# Selected crystals that contain cadmium: calculated minimum optical phonon frequency, minimum direct gap and density

Values of minimum optical phonon frequency, minimum direct gap and density are given for 9 crystals that contain cadmium. They were obtained from PBEsol calculations run in the unnamed plane-wave code.

| crystal | min. optical phonon at Γ (cm⁻¹) | minimum direct gap (eV) | density (g/cm³) |
|---|---|---|---|
| CdZnS2 (I-42d) | 63 | 1.430 | 4.615 |
| BeCd3S4 (I-42m) | 61 | 1.631 | 4.585 |
| ZnCdSeS (Pmm2) | 59 | 0.907 | 5.122 |
| CdSnP2 (I-42d) | 56 | 0.356 | 4.857 |
| Mg3CdTe4 (P-43m) | 41 | 1.812 | 4.304 |
| MgCdTe2 (R3m) | 32 | 1.279 | 4.820 |
| CdHgS2 (P3m1) | 31 | 0.172 | 6.253 |
| Cd3TeSe2 (Cmc2_1) | 31 | 0.574 | 5.742 |
| CdSe (P4_2/mnm) | 13 | 0.657 | 5.364 |

Crystals with a larger minimum direct gap tend to have a lower density. An exception is CdSe: its minimum direct gap is larger than that of CdSnP2 (0.657 eV against 0.356 eV), yet its density is higher (5.364 g/cm³ against 4.857 g/cm³). The minimum direct gap ranges from 0.172 eV for CdHgS2 to 1.812 eV for Mg3CdTe4.